## Computed volume per atom and bulk modulus for a set of crystals of space group P4/mmm

Using SevenNet at the SevenNet-0 level, the volume per atom and bulk modulus were computed for 15 crystals of space group P4/mmm, and the table below reports them.

\begin{tabular}{lrr}
\hline
crystal & volume per atom (Å³) & bulk modulus (GPa) \\
\hline
BaLaCu2O6 & 12.17 & 141.0 \\
ZrHfCN & 12.45 & 251.6 \\
TaVC2 & 10.24 & 328.2 \\
Ba2SrHf3O9 & 14.62 & 163.9 \\
K2NbVO6 & 12.49 & 172.2 \\
CoCu6Ag & 12.55 & 126.3 \\
Zr3AlIn2 & 21.39 & 96.4 \\
Ca2TaAlO6 & 11.89 & 180.8 \\
K2TaVS6 & 21.76 & 66.5 \\
Ba2TiNbO6 & 13.79 & 156.9 \\
TaNb2VN4 & 10.52 & 200.8 \\
Ca2VNiO6 & 11.11 & 127.9 \\
Al2RhRu & 13.58 & 188.8 \\
CeLuSn6 & 26.15 & 62.4 \\
LuAl2BiO6 & 10.41 & 211.0 \\
\hline
\end{tabular}

Across the table, crystals with a higher bulk modulus mostly have a smaller volume per atom, although the link is not strict. Not every pair fits the tendency. The bulk modulus of Al2RhRu (188.8 GPa) is higher than that of Ca2VNiO6 (127.9 GPa), but the volume per atom of Al2RhRu, 13.58 Å³, is larger than the 11.11 Å³ found for Ca2VNiO6. Likewise, Ba2SrHf3O9 has a higher bulk modulus than CoCu6Ag (163.9 GPa against 126.3 GPa), and still the volume per atom of Ba2SrHf3O9 is larger, with 14.62 Å³ compared with 12.55 Å³. Among all entries, TaVC2 shows the highest bulk modulus and CeLuSn6 the lowest bulk modulus, with values of 328.2 GPa and 62.4 GPa respectively.